Here are calculated values for 7 crystals that contain sulfur, covering volume per atom and shear modulus, obtained with SevenNet-0 using SevenNet.

```
crystal              volume per atom (Å³)  shear modulus (GPa)
Mg3TeSeS (P3m1)                    27.904                18.09
SnS (rock salt)                    25.024                18.54
Cd4TeSeS2 (P1)                     29.466                11.66
MgZn5Cd2S8 (P3m1)                  22.014                23.46
Cd10Hg2Te10SeS (P1)                35.027                 9.77
MgCd3Se2S2 (Amm2)                  27.266                13.71
In2SeS (Pmn2_1)                    26.912                10.58
```

As a rough rule in this table, the shear modulus is lower for crystals whose volume per atom is larger, although not every pair follows it. The trend breaks for Mg3TeSeS relative to In2SeS, where a larger volume per atom (27.904 Å³ rather than 26.912 Å³) comes with a shear modulus that is higher, namely 18.09 GPa rather than 10.58 GPa. Splitting the table, the 3 crystals that contain magnesium come to a mean shear modulus of 18.42 GPa, and the others to 12.64 GPa.